**Results for crystals that contain selenium: formation energy, mean nearest-neighbour distance and effective hole mass**

For 9 crystals that contain selenium, the formation energy, mean nearest-neighbour distance and effective hole mass were calculated with LDA using SIESTA, and the results are given below.

| crystal | structure | formation energy (eV/atom) | mean nearest-neighbour distance (Å) | hole mass (mₑ) |
|---|---|---|---|---|
| LiAlSe2 | Pna2_1 | -1.1303 | 2.406 | 0.57 |
| Zn2TeSe | P3m1 | -0.3588 | 2.489 | 0.20 |
| Cd5Se2S3 | R3m | -0.6247 | 2.530 | 0.26 |
| MgZn3Cd3Se7 | R3m | -0.6302 | 2.494 | 0.24 |
| CaSeO4 | P6_222 | -1.7591 | 1.800 | 2.81 |
| ZnSe | zinc blende | -0.5736 | 2.435 | 0.22 |
| Mg2CdSe2S | Cmc2_1 | -1.0931 | 2.487 | 0.47 |
| TiZnCu2Se2S2 | Fmm2 | -0.6423 | 2.286 | 0.78 |
| GaAgSeS | Cc | -0.4849 | 2.361 | 0.22 |

Where the formation energy is higher, the effective hole mass is usually smaller. Cd5Se2S3 has a higher formation energy than MgZn3Cd3Se7 (-0.6247 eV/atom against -0.6302 eV/atom), yet its effective hole mass is larger: 0.26 mₑ against 0.24 mₑ. The largest effective hole mass in the table belongs to CaSeO4 (2.81 mₑ), the smallest to Zn2TeSe (0.20 mₑ).